## Crystals of space group R-3m and their effective electron mass and effective hole mass

The table below holds 13 crystals of space group R-3m. Its columns give the effective electron mass and effective hole mass. The values come from calculations with PBEsol in SIESTA. These calculations use structures that were relaxed with PBE. The column for mean atomic mass comes from the chemical formula alone.

```
crystal	electron mass (mₑ)	mean atomic mass (u)	hole mass (mₑ)
Mg8ZnCdO10	0.580	26.61	1.5
KAsO2	0.353	36.50	2.2
Sc3Zn2GaO8	0.311	33.10	1.4
MgZn3Si4N8	0.415	27.80	0.7
YAl4N5	0.460	26.69	0.4
KBiO2	0.336	70.02	2.1
Mg3ZnSi2O8	0.333	23.03	1.4
MgZnO2	0.260	30.42	1.2
Sc4InN5	0.361	36.47	0.4
KYO2	0.697	40.00	1.0
ScGaN2	0.499	35.67	0.6
Mg3ZnSi4N8	0.355	22.67	0.9
Sc4GaN5	0.299	31.96	0.6
```

The range of the effective electron mass runs from 0.260 mₑ for MgZnO2 to 0.697 mₑ for KYO2. Compare the effective electron mass with the effective hole mass. No clear pattern connects the two in this table. For KAsO2 and Mg3ZnSi4N8, the effective electron mass nearly matches, at 0.353 mₑ and 0.355 mₑ. The effective hole mass clearly does not, at 2.2 mₑ and 0.9 mₑ.